# Calculated formation energy, band gap, mean nearest-neighbour distance and density of crystals of 5 elements

The formation energy, band gap, mean nearest-neighbour distance and density below were calculated for 8 crystals of 5 elements with PBE, using CP2K.

```
crystal                formation energy (eV/atom)  band gap (eV)  mean nearest-neighbour distance (Å)  density (g/cm³)
SrTiSnPbO6 (P4/mmm)                         -2.16           1.54                                 2.17            6.927
Hf3Si2Ge2SnO16 (Pmm2)                       -2.43           1.51                                 1.89            7.127
Ba2NaCu2AgO4 (P-1)                          -1.39           1.50                                 2.08            5.091
HfTiZn2Cu4Se8 (C2)                          -0.64           0.74                                 2.46            5.529
ZnCd4Te2Se2S (Cm)                           -0.57           0.33                                 2.61            5.283
BaSrPt2AsP (P-3m1)                          -1.01           0.00                                 2.77            8.064
HfTiWMoSi4 (Pm)                             -0.29           0.00                                 2.62            8.272
Ti2TaNiPd2Ge3 (Amm2)                        -0.54           0.00                                 2.52            9.162
```

The mean nearest-neighbour distance is mostly smaller where the band gap is larger. Compare SrTiSnPbO6 with Hf3Si2Ge2SnO16. With 1.54 eV, SrTiSnPbO6 has the larger band gap (against 1.51 eV), yet its mean nearest-neighbour distance of 2.17 Å is larger than the 1.89 Å of Hf3Si2Ge2SnO16.